The table lists density, Debye temperature and volume per atom for 14 crystals of three elements, all calculated with PBEsol in VASP 6.6.1.

```
crystal          structure  density (g/cm³)  elastic Debye temperature (K)  volume per atom (Å³)
W2SiGe               P-6m2            12.83                          403.4                15.153
HfRh3B               Pm-3m            12.22                          426.5                13.535
LuRh3B               Pm-3m            11.72                          411.0                14.015
AgPd2Sn             P4/mmm            11.16                          251.3                16.351
ZnHg3Se4             P-43m             7.50                          166.3                27.213
HfTi3C4              Pm-3m             7.28                          757.2                10.556
SrNi2Ge2            I4/mmm             6.70                          315.5                17.350
V2MoB6                R-3m             6.04                          991.8                 8.024
AlGa2As3                Cm             4.75                          346.2                22.770
Sc4Al3Ru             Im-3m             4.17                          474.1                18.022
CsGeCl3   cubic perovskite             3.66                          232.7                28.296
Ca2MgO3              P-3m1             3.47                          693.1                12.159
Ca3GeAs              Pm-3m             2.77                          279.8                32.060
BeMoO4               F-43m             2.37                          419.9                19.726
```

Where the Debye temperature was higher, the volume per atom was mostly smaller. Against this tendency, AlGa2As3 had a higher Debye temperature than AgPd2Sn (346.2 K and 251.3 K) but a larger volume per atom (22.770 Å³ and 16.351 Å³). Sc4Al3Ru and W2SiGe were a further exception: Sc4Al3Ru had the higher Debye temperature (474.1 K against 403.4 K), yet its volume per atom was larger than that of W2SiGe (18.022 Å³ against 15.153 Å³).